# Table of distance to the site's neighbours and change in volume per atom for indium-doped crystals

Calculated values of distance to the site's neighbours and change in volume per atom are tabulated for 9 indium-doped crystals. The method is HSE06 and the unnamed program.

```json
[
  {"crystal": "Ag2HgSnTe2Se2", "crystal structure": "Fmm2", "defect": "In-doped, cell of 32 atoms", "mean distance to neighbours (Å)": 2.6990, "change in volume (%)": -0.5},
  {"crystal": "Ti3AlC", "crystal structure": "Pm-3m", "defect": "In-doped, cell of 35 atoms", "mean distance to neighbours (Å)": 2.9914, "change in volume (%)": 0.6},
  {"crystal": "Ag3Au", "crystal structure": "I4/mmm", "defect": "In-doped, cell of 32 atoms", "mean distance to neighbours (Å)": 2.9525, "change in volume (%)": 0.8},
  {"crystal": "MgTe", "crystal structure": "R3m", "defect": "In-doped, cell of 42 atoms", "mean distance to neighbours (Å)": 2.9871, "change in volume (%)": 1.1},
  {"crystal": "La2Zn2SbAsO2", "crystal structure": "P4mm", "defect": "In-doped, cell of 32 atoms", "mean distance to neighbours (Å)": 2.9225, "change in volume (%)": 1.8},
  {"crystal": "RuSi", "crystal structure": "CsCl type", "defect": "In-doped, cell of 32 atoms", "mean distance to neighbours (Å)": 2.6196, "change in volume (%)": 2.0},
  {"crystal": "Hf2Ge", "crystal structure": "I4/mcm", "defect": "In-doped, cell of 24 atoms", "mean distance to neighbours (Å)": 2.8645, "change in volume (%)": 2.0},
  {"crystal": "NiSi", "crystal structure": "P2_13", "defect": "In-doped, cell of 32 atoms", "mean distance to neighbours (Å)": 2.5660, "change in volume (%)": 2.4},
  {"crystal": "BaRuO3", "crystal structure": "R-3m", "defect": "In-doped, cell of 30 atoms", "mean distance to neighbours (Å)": 2.1555, "change in volume (%)": 3.3}
]
```

Where the distance to the site's neighbours is larger, the change in volume per atom is mostly smaller. The tendency does not hold for In-doped MgTe and In-doped Ag2HgSnTe2Se2. Although In-doped MgTe has the larger distance to the site's neighbours of the two (2.9871 Å, 2.6990 Å), its change in volume per atom of 1.1 % is larger than the -0.5 % of In-doped Ag2HgSnTe2Se2.